### Computed elastic constant C44, longitudinal speed of sound and estimated Vickers hardness of selected crystals that contain phosphorus

The table below lists the elastic constant C44, longitudinal speed of sound and estimated Vickers hardness of 10 crystals that contain phosphorus. All values were calculated with PBEsol in VASP.

```
crystal	structure	C44 (GPa)	longitudinal speed of sound (km/s)	estimated Vickers hardness (GPa)
Ga6Sb3As2P	P3m1	31.4	4.513	5.4
Ga4Sb2AsP	I-42m	46.1	4.589	5.6
Ga2AsP	R3m	42.5	5.436	7.3
AlGa2As2P	P3m1	39.2	5.541	6.7
Ga5AsP4	I-4	65.0	5.825	7.7
Al7Sb2As2P3	R3m	32.2	5.938	5.7
Al5As4P	R3m	35.7	6.119	6.1
Ga3B2P5	R3m	61.3	7.146	10.5
Al3PN2	I-4m2	95.2	9.053	10.7
AlB3P4	P-4m2	111.8	9.967	15.8
```

The highest longitudinal speed of sound in the table belongs to AlB3P4, with 9.967 km/s, and the lowest longitudinal speed of sound to Ga6Sb3As2P, with 4.513 km/s. In most cases, a higher estimated Vickers hardness goes together with a higher longitudinal speed of sound. A comparison of Ga2AsP with Al7Sb2As2P3 runs against this tendency: Ga2AsP has a higher estimated Vickers hardness (7.3 GPa against 5.7 GPa), and yet its longitudinal speed of sound, 5.436 km/s, is lower than the 5.938 km/s of Al7Sb2As2P3.